Here are the minimum direct gap and formation energy I got for 8 crystals that contain lanthanum. All values were calculated in VASP 6.6.1 with LDA.

| crystal | minimum direct gap (eV) | formation energy (eV/atom) |
|---|---|---|
| La2YAlO6 (R-3) | 4.3 | -3.757 |
| La2AlGaO6 (R-3) | 4.3 | -3.445 |
| La2LuAlO6 (R-3) | 4.2 | -3.774 |
| La2AlGaO6 (C2/m) | 4.0 | -3.445 |
| LaLuAl2O6 (I-42m) | 3.7 | -3.716 |
| LaNb2AlO8 (C2) | 3.2 | -3.233 |
| La2BrNF2 (P-6m2) | 1.7 | -2.990 |
| LiLaSb2O7 (I-4m2) | 0.4 | -2.266 |

The formation energy ranged from -3.774 eV/atom for La2LuAlO6 up to -2.266 eV/atom for LiLaSb2O7. There was a general tendency for a higher formation energy to go with a smaller minimum direct gap. This did not hold for La2AlGaO6 (R-3) compared with La2LuAlO6. With a higher formation energy of -3.445 eV/atom against -3.774 eV/atom, La2AlGaO6 (R-3) still had a larger minimum direct gap, 4.3 eV against 4.2 eV.